The lattice parameter a and transverse speed of sound shown here for 6 crystals of space group Fd-3m that contain nitrogen are calculated values. The unnamed code was used, with PBE as the method.

| crystal | a (Å) | transverse speed of sound (km/s) |
|---|---|---|
| Si3N4 | 7.79 | 7.93 |
| Ge3N4 | 8.31 | 4.99 |
| TiNbN2 | 8.67 | 4.75 |
| ScInN2 | 9.22 | 3.96 |
| Zr3N4 | 9.16 | 3.86 |
| Hf3N4 | 9.09 | 3.01 |

Among the listed crystals, the transverse speed of sound is highest for Si3N4, at 7.93 km/s, and lowest for Hf3N4, at 3.01 km/s. When the crystals are compared by transverse speed of sound, those with the higher values are mostly found to have a smaller lattice parameter a. An exception is found for ScInN2 and Hf3N4: the transverse speed of sound of ScInN2 is higher (3.96 km/s against 3.01 km/s), yet its lattice parameter a is larger (9.22 Å against 9.09 Å).